For 18 hafnium vacancies in crystals that contain carbon, the table gives defect formation energy and density of states near the Fermi level as calculated with PBE in Quantum ESPRESSO.

```
crystal,crystal structure,defect,defect formation energy (eV),DOS within 0.4 eV of the Fermi level (states/eV per atom)
ZrHfCN,R3m,"Hf vacancy, cell of 27 atoms",5.33,0.17
HfTiCN,R3m,"Hf vacancy, cell of 27 atoms",5.14,0.20
Hf3CN2,I4/mmm,"Hf vacancy (next to 4 C and 2 N), cell of 29 atoms",5.15,0.23
ZrHf3CN3,R3m,"Hf vacancy (site 2 of 3), cell of 31 atoms",2.14,0.23
Hf5CN4,I4/m,"Hf vacancy (next to 2 C and 4 N), cell of 29 atoms",3.01,0.23
Hf4C3N,Pm-3m,"Hf vacancy (next to 6 C), cell of 31 atoms",8.10,0.25
HfC,I4/mmm,"Hf vacancy, −0.8% biaxial strain in the (001) plane, cell of 31 atoms",6.98,0.25
Hf3TaNb2C6,P-3m1,"Hf vacancy (site 2 of 2), cell of 35 atoms",6.60,0.26
HfNbCN,R3m,"Hf vacancy, cell of 27 atoms",3.89,0.27
Hf2TiCN2,P-3m1,"Hf vacancy, cell of 23 atoms",5.24,0.28
HfTa3C4,R-3m,"Hf vacancy, cell of 31 atoms",5.91,0.28
HfTiC2,R-3m,"Hf vacancy, cell of 27 atoms",8.72,0.29
Hf3TiC4,R-3m,"Hf vacancy (site 1 of 2), cell of 31 atoms",9.29,0.30
ZrHfC2,R-3m,"Hf vacancy, cell of 27 atoms",9.18,0.30
HfTi3CN3,P4/mmm,"Hf vacancy, cell of 31 atoms",4.93,0.33
HfTa2NbC3,R3m,"Hf vacancy, cell of 27 atoms",5.29,0.39
Hf2InC,P6_3/mmc,"Hf vacancy, cell of 31 atoms",5.02,0.42
HfTaAlC,P-3m1,"Hf vacancy, cell of 31 atoms",5.52,0.46
```

The density of states near the Fermi level is highest for the Hf vacancy in HfTaAlC (0.46 states/eV per atom) and lowest for the Hf vacancy in ZrHfCN (0.17 states/eV per atom). No clear link between the defect formation energy and the density of states near the Fermi level can be seen here.

For these energies, the defects are neutral and the pure elements serve as the source and sink of atoms.